Calculations with PBE+D3 in CP2K 2026.2 provide the mean nearest-neighbour distance, formation energy, density and band gap of 6 crystals of space group P-43m, which are given in the table below. As is usual for PBE+D3, the calculated band gaps are expected to be smaller than measured values.

| crystal | mean nearest-neighbour distance (Å) | formation energy (eV/atom) | density (g/cm³) | band gap (eV) |
|---|---|---|---|---|
| Na3CuI4 | 2.79 | -1.1070 | 3.4 | 1.862 |
| SrLiAl3P4 | 2.41 | -0.6492 | 2.5 | 1.407 |
| GaIn3P4 | 2.47 | -0.2947 | 4.5 | 0.661 |
| GaIn3As4 | 2.57 | -0.2684 | 5.3 | 0.000 |
| GaIn3Sb4 | 2.77 | -0.1331 | 5.5 | 0.000 |
| GaIn3N4 | 2.07 | -0.0943 | 6.6 | 0.000 |

A tendency can be seen in the table: a larger band gap mostly comes with a lower formation energy.